**Calculated Young's modulus, elastic constant C11 and elastic constant C33 for crystals that contain sulfur**

The table lists Young's modulus, elastic constant C11 and elastic constant C33 for 15 crystals that contain sulfur, calculated at the PET-OMAD-S level with UPET 0.3.1.

| crystal | Young's modulus (GPa) | C11 (GPa) | C33 (GPa) |
|---|---|---|---|
| SO2 (P4_32_12) | 7.53 | 7 | 7.61 |
| Hg2TeS (P3m1) | 23.06 | 62 | 81.45 |
| Hg4Te2SeS (R3m) | 33.58 | 65 | 75.68 |
| Mg2ZnCd3Se5S (P3m1) | 38.19 | 68 | 87.16 |
| MgHg3Se2S2 (P3m1) | 33.41 | 70 | 79.22 |
| MgHg2SeS2 (P3m1) | 37.84 | 79 | 79.44 |
| SiSn3S8 (R-3m) | 71.92 | 80 | 108.31 |
| Zn5CdTe3S3 (P3m1) | 61.17 | 86 | 113.47 |
| Zn3Cd2TeS4 (R3m) | 54.45 | 86 | 121.11 |
| Ga2TeS (R-3m) | 49.65 | 87 | 87.44 |
| WS3 (P4/nmm) | 31.53 | 87 | 10.19 |
| SrAs2S6 (P-31m) | 45.37 | 90 | 58.26 |
| ZnCd2S3 (P3m1) | 56.44 | 94 | 114.18 |
| Mg2PbSe2S (P-3m1) | 87.72 | 99 | 112.15 |
| HfGeS (P4/nmm) | 189.53 | 215 | 251.92 |

The Young's modulus tends to follow the elastic constant C33: a higher elastic constant C33 usually comes with a higher Young's modulus. Hg2TeS and SrAs2S6 go against this tendency: Hg2TeS has the higher elastic constant C33 (81.45 GPa against 58.26 GPa), yet its Young's modulus is lower (23.06 GPa against 45.37 GPa). HfGeS has the highest elastic constant C33 in the table (251.92 GPa), and SO2 has the lowest elastic constant C33 (7.61 GPa).